# Films with (110) faces that contain magnesium: density of states near the Fermi level, work function, surface energy and mean nearest-neighbour distance

The following table gives the density of states near the Fermi level, work function, surface energy and mean nearest-neighbour distance for 9 films with (110) faces that contain magnesium. Every entry is the result of a PBE calculation performed with VASP 6.6.1.

```
crystal        crystal structure    film  DOS within 0.2 eV of the Fermi level (states/eV per atom)  work function (eV)  surface energy (J/m²)  mean nearest-neighbour distance (Å)
MgPd(110)              CsCl type   6.8 Å                                                       0.39               4.088                   1.09                                 2.71
YMg(110)               CsCl type  16.1 Å                                                       1.34               3.564                   0.97                                 3.26
MgNi2Sn(110)             Heusler   4.4 Å                                                       0.61               3.810                   0.94                                 2.57
LiMg2Ag(110)             Heusler  11.8 Å                                                       0.48               3.860                   0.81                                 2.85
MgAu(110)              CsCl type  18.7 Å                                                       0.33               4.102                   0.81                                 2.84
Mg4CdAg5(110)             P4/mmm   4.8 Å                                                       0.46               3.833                   0.73                                 2.84
MgIn(110)                 P4/mmm  14.0 Å                                                       0.47               3.914                   0.55                                 3.19
SrMg(110)              CsCl type   8.9 Å                                                       1.19               2.816                   0.50                                 3.56
MgHg2(110)                I4/mmm   8.3 Å                                                       0.43               4.014                   0.28                                 2.98
```

On the whole, crystals with a higher density of states near the Fermi level have a smaller work function, although there are exceptions. A counterexample: YMg(110) (density of states near the Fermi level 1.34 states/eV per atom, work function 3.564 eV) and SrMg(110) (density of states near the Fermi level 1.19 states/eV per atom, work function 2.816 eV). The density of states near the Fermi level of YMg(110) is higher, yet its work function is larger. The highest density of states near the Fermi level in the table belongs to YMg(110) and the lowest to MgAu(110).